**Computed elastic constant C44 and mean nearest-neighbour distance for crystals that contain ruthenium**

The table below lists the elastic constant C44 and mean nearest-neighbour distance of 12 crystals that contain ruthenium, all calculated with SevenNet-l3i5 in SevenNet. These results do not show whether each crystal can be made. Some of them exist only on paper so far.

```
crystal        structure  C44 (GPa)  mean nearest-neighbour distance (Å)
Co2RuMo           P4/mmm        145                                 2.60
Al3Ni2Ru           P-3m1         42                                 2.52
Ba2RuSnO6          Fm-3m         70                                 2.22
Co3Ru4              R-3m         68                                 2.59
Sc2TaNbFe2Ru2       P4mm         42                                 2.67
Ca2LaRuO6            R-3         46                                 2.11
Co7Ru             P4/mmm        145                                 2.49
RuSi           CsCl type         66                                 2.55
Zr2RuN3            P-3m1         23                                 2.25
Ru4GeSn3              R3         28                                 2.56
PtRhRu2           I4/mmm        118                                 2.72
Co5CuRu            P-6m2         68                                 2.49
```

For these crystals, the elastic constant C44 and the mean nearest-neighbour distance appear to vary independently of each other. Looking down the mean nearest-neighbour distance column, the largest value belongs to PtRhRu2 (2.72 Å) and the smallest to Ca2LaRuO6 (2.11 Å).